# Computed values for crystals that contain sulfur: onset of strong absorption and density

Below, the onset of strong absorption and density of 9 crystals that contain sulfur are shown. These values were obtained from PBEsol calculations in VASP 6.6.1. It cannot be concluded from calculations of this kind that every crystal listed can be made. Some of them exist only on paper.

```
crystal,onset of absorption above 10 per μm (eV),density (g/cm³)
Mg3ZnS4 (P-43m),3.89,2.6
Ba3AsPS8 (P3m1),2.95,3.9
AlGaTeS2 (Imm2),2.62,3.8
AlCuS2 (P1),2.57,3.5
CaAu2SiS4 (I222),2.56,5.5
CaAg2SiS4 (I222),2.33,4.2
YCuS2 (P-4m2),2.23,4.0
MgPb2SeS2 (I4/mmm),1.95,6.7
CuSiBiS (R3m),1.37,6.1
```

Crystals with a higher onset of strong absorption mostly have a lower density. This is a tendency, not a strict rule. Against this tendency, the density of Ba3AsPS8 (3.9 g/cm³) is higher than that of AlCuS2 (3.5 g/cm³), although Ba3AsPS8 has a higher onset of strong absorption (2.95 eV against 2.57 eV). Compare AlCuS2 and CaAu2SiS4. Their onset of strong absorption is close (2.57 eV, 2.56 eV). Their density clearly differs (3.5 g/cm³, 5.5 g/cm³). Of all entries, the onset of strong absorption of Mg3ZnS4 is highest (3.89 eV). That of CuSiBiS is lowest (1.37 eV). The crystals that contain copper number 3. A mean onset of strong absorption of 2.06 eV is found for them, against 2.72 eV for the rest.